Crystals of four elements: elastic constant C44 and shear modulus

The table below gives the elastic constant C44 and shear modulus of 8 crystals of four elements, calculated with PBEsol in the unnamed code.

\begin{tabular}{lrr}
\hline
crystal & C44 (GPa) & shear modulus (GPa) \\
\hline
Ti3NbCN3 (P4mm) & 163.5 & 197 \\
ZrHfNb2N4 (P3m1) & 144.0 & 169 \\
YGaInN3 (P3m1) & 77.2 & 68 \\
TiAl5WMo (P4/mmm) & 92.0 & 57 \\
Ca6PbBiN2 (Fm-3m) & 46.0 & 43 \\
TiAgRhRu (F-43m) & 84.5 & 36 \\
KAs4IO6 (P6/mmm) & 2.2 & 16 \\
Na2Ag2TeSe (P4/nmm) & 13.2 & 15 \\
\hline
\end{tabular}

Crystals with a higher elastic constant C44 tend to have a higher shear modulus as well. One departure from the tendency involves TiAl5WMo and YGaInN3. Although TiAl5WMo has the higher elastic constant C44 of the two, at 92.0 GPa against 77.2 GPa, its shear modulus of 57 GPa is lower than the 68 GPa of YGaInN3. The shear modulus ranges from 15 GPa for Na2Ag2TeSe to 197 GPa for Ti3NbCN3. The mean shear modulus is 119 GPa for the 4 crystals that contain nitrogen and 31 GPa for the remainder.